The table lists the Young's modulus and bulk modulus of 7 crystals that contain sulfur, calculated with PBEsol in GPAW.

| crystal | structure | Young's modulus (GPa) | bulk modulus (GPa) |
|---|---|---|---|
| MgZn3Se2S2 | Cmm2 | 68.8 | 66 |
| NaLiS2 | P6_3/mmc | 25.2 | 33 |
| GaCuHg2S4 | I-4 | 63.4 | 72 |
| CsKS | P4/nmm | 20.6 | 18 |
| ZnHg2Te2S | P3m1 | 44.2 | 49 |
| Hg3Te2S | I-4m2 | 37.1 | 47 |
| Ga2GeS | I-42d | 85.9 | 64 |

Crystals with a higher bulk modulus generally have a higher Young's modulus as well, though not without exception. GaCuHg2S4 does not follow this pattern: its bulk modulus is higher than that of Ga2GeS (72 GPa against 64 GPa), yet its Young's modulus is lower (63.4 GPa against 85.9 GPa). The Young's modulus ranges from 20.6 GPa for CsKS to 85.9 GPa for Ga2GeS.